Computed values of Debye temperature, density, mean nearest-neighbour distance and shear modulus for crystals that contain oxygen

The table below lists the Debye temperature, density, mean nearest-neighbour distance and shear modulus of 9 crystals that contain oxygen, calculated with SevenNet-l3i5+D3(BJ) in SevenNet.

\begin{tabular}{lrrrrr}
\hline
crystal & structure & elastic Debye temperature (K) & density (g/cm³) & mean nearest-neighbour distance (Å) & shear modulus (GPa) \\
\hline
Li2SbOF5 & P3\_1 & 426.5 & 4.16 & 1.935 & 34.23 \\
MgZn5O6 & R3 & 397.7 & 5.11 & 1.982 & 37.83 \\
Al2PO5 & P-1 & 645.5 & 3.46 & 1.659 & 60.55 \\
AlInO3 & Cm & 486.4 & 5.63 & 1.903 & 60.70 \\
GeSn3Bi4O14 & R-3m & 399.5 & 8.37 & 2.094 & 67.74 \\
YScO3 & Pnma & 568.0 & 4.90 & 2.121 & 76.30 \\
RbHf2AlO6 & P4/mmm & 485.0 & 6.51 & 2.027 & 82.63 \\
SrHf2PbO6 & Fm-3m & 443.6 & 8.83 & 2.235 & 92.20 \\
Mg4ZnO5 & Immm & 751.7 & 4.27 & 2.103 & 98.84 \\
\hline
\end{tabular}

The shear modulus ranges from 34.23 GPa for Li2SbOF5 to 98.84 GPa for Mg4ZnO5. A larger mean nearest-neighbour distance generally goes together with a higher shear modulus in this table.

The tendency does not hold for Li2SbOF5 and Al2PO5. Although the mean nearest-neighbour distance of Li2SbOF5 is larger (1.935 Å, compared with 1.659 Å), its shear modulus of 34.23 GPa is lower than the 60.55 GPa of Al2PO5. Likewise, MgZn5O6 does not follow the tendency when set beside AlInO3. Its mean nearest-neighbour distance is larger (1.982 Å against 1.903 Å for AlInO3), and yet its shear modulus (37.83 GPa) is lower than that of AlInO3 (60.70 GPa).

Calculations of this kind do not establish whether all of these crystals can be made, and some of them exist only on paper.